For 20 crystals of space group P-1, the lattice parameter c and mean nearest-neighbour distance given below were computed with LAMMPS at the rigid-ion Morse level. The mean atomic mass is not a computed quantity but follows directly from the chemical formula.

```
crystal     c (Å)  mean nearest-neighbour distance (Å)  mean atomic mass (u)
TiSi2GeO8    5.20                                 1.83                 25.39
ZnGe2O5      6.99                                 1.80                 36.33
ZrSiGeSnO8   5.47                                 1.88                 36.55
TiSiSn2O8    5.49                                 1.90                 36.78
Al2SiO5      7.83                                 1.70                 20.26
ZrGe2SnO8    4.98                                 1.90                 40.27
SiGe2SnO8    5.35                                 1.85                 35.00
Li4GeO4      7.67                                 1.83                 18.27
ZrTiSiSnO8   5.51                                 1.89                 34.49
Zr2SiSnO8    5.56                                 1.93                 38.10
TiGeSn2O8    5.54                                 1.94                 40.49
SiGeSn2O8    5.45                                 1.87                 38.84
MgGe2O5      6.91                                 1.80                 31.20
Li4SiO4      7.44                                 1.77                 13.32
ZrSiGe2O8    5.32                                 1.85                 32.71
ZrSi2GeO8    5.24                                 1.82                 29.00
Li2TiCoO4    5.86                                 1.96                 23.08
Si2GeSnO8    5.23                                 1.83                 31.29
Ti2GeSnO8    5.48                                 1.93                 34.59
BaGe2O5      7.20                                 1.88                 45.32
```

The lattice parameter c ranges from 4.98 Å for ZrGe2SnO8 to 7.83 Å for Al2SiO5. The mean atomic mass and the lattice parameter c do not appear to be correlated in any systematic way for these crystals.